Numerical experiment: maximum shift of a host atom, defect formation energy and density of states near the Fermi level of point defects in crystals that contain palladium

The table lists the maximum shift of a host atom, defect formation energy and density of states near the Fermi level of 10 point defects in crystals that contain palladium, all calculated with r2SCAN in the unnamed plane-wave code.

\begin{tabular}{lrrrrr}
\hline
crystal & crystal structure & defect & max. shift of a host atom (Å) & defect formation energy (eV) & DOS within 0.4 eV of the Fermi level (states/eV per atom) \\
\hline
TiPd5Si & P4/mmm & Pd vacancy (11-fold site), cell of 27 atoms & 0.08 & 2.174 & 0.54 \\
CoPdO2 & R-3m & C interstitial, cell of 29 atoms & 0.18 & 3.747 & 0.20 \\
Mg2Pd3Si & R-3m & Pd-on-Si antisite, cell of 24 atoms & 0.20 & 1.809 & 0.34 \\
Mg4Pd3 & R-3 & H interstitial, cell of 29 atoms & 0.11 & 0.040 & 0.34 \\
ZrPdAs & P-62m & As-on-Pd antisite, cell of 27 atoms & 0.36 & 1.476 & 0.47 \\
Hf2Pd & antifluorite & Pd vacancy, cell of 23 atoms & 0.11 & 2.868 & 1.19 \\
ThPd3 & P6\_3/mmc & H interstitial, cell of 33 atoms & 0.09 & 0.242 & 0.21 \\
ScPd7As2 & I4/mmm & Pd vacancy (10-fold site), cell of 29 atoms & 0.08 & 0.711 & 0.38 \\
PdGe & Pnma & Ge-on-Pd antisite, cell of 32 atoms & 0.18 & 1.778 & 0.32 \\
Ba2Hg3Pd7O14 & C2/m & Hg interstitial, cell of 27 atoms & 0.17 & 2.158 & 0.27 \\
\hline
\end{tabular}

The Pd vacancy in Hf2Pd shows the highest density of states near the Fermi level in the table (1.19 states/eV per atom), the C interstitial in CoPdO2 the lowest (0.20 states/eV per atom). No clear relation between the density of states near the Fermi level and the maximum shift of a host atom appears in this table. The defects considered carry no charge. Their energies are stated for atoms exchanged with the pure elements.